## Films with (001) faces: electron affinity, minimum direct gap and surface energy

In the following table, 17 films with (001) faces are compared by their electron affinity, minimum direct gap and surface energy. These values come from calculations with r2SCAN in VASP.

| crystal | crystal structure | film | electron affinity (eV) | minimum direct gap (eV) | surface energy (J/m²) |
|---|---|---|---|---|---|
| SiO2(001) | rutile | 6.7 Å | 3.937 | 3.23 | 3.1 |
| ZrHfO4(001) | P-42_1m | 6.4 Å | 2.021 | 4.53 | 1.7 |
| TaNO(001) | P2_1/c | 5.2 Å | 4.524 | 2.21 | 1.6 |
| SnO2(001) | Pbcn | 5.3 Å | 6.200 | 1.41 | 1.6 |
| ThGeO4(001) | I4_1/a | 14.3 Å | 2.550 | 4.50 | 1.1 |
| RuSe2(001) | Pa-3 | 9.0 Å | 4.240 | 0.84 | 1.1 |
| BaCeO3(001) | Pnma | 6.2 Å | 2.658 | 2.40 | 0.9 |
| AlSiP3(001) | Pnma | 12.1 Å | 4.672 | 0.88 | 0.8 |
| MgTiO3(001) | C2/m | 12.7 Å | 3.481 | 3.40 | 0.7 |
| Ag2CO3(001) | P2_1/m | 14.8 Å | 5.375 | 1.16 | 0.5 |
| BaO(001) | rock salt | 13.7 Å | 0.681 | 2.58 | 0.4 |
| HfTe2(001) | Fd-3m | 8.4 Å | 4.943 | 0.28 | 0.4 |
| BaO2(001) | I4/mmm | 10.1 Å | 1.760 | 2.89 | 0.3 |
| PbS(001) | rock salt | 8.9 Å | 3.331 | 1.28 | 0.3 |
| NaH(001) | rock salt | 7.2 Å | 0.602 | 4.85 | 0.3 |
| BaTeO3(001) | P2_1/m | 20.3 Å | 2.246 | 3.11 | 0.2 |
| CsReO4(001) | I4_1/amd | 11.0 Å | 3.196 | 4.56 | 0.1 |

As a rough trend, the minimum direct gap is smaller for crystals whose electron affinity is larger. CsReO4(001) and BaO(001) go against this tendency. CsReO4(001) has the larger electron affinity of the two (3.196 eV against 0.681 eV), but its minimum direct gap (4.56 eV) is larger than that of BaO(001) (2.58 eV). SiO2(001) and BaCeO3(001) also go against the tendency. Although SiO2(001) has a larger electron affinity than BaCeO3(001), at 3.937 eV versus 2.658 eV, the minimum direct gap of SiO2(001) is larger, with 3.23 eV against 2.40 eV for BaCeO3(001). The 12 crystals that contain oxygen have a mean minimum direct gap of 3.00 eV, while the others have a mean minimum direct gap of 1.63 eV. Looking at the minimum direct gap, the two ends of the range are NaH(001) with 4.85 eV and HfTe2(001) with 0.28 eV.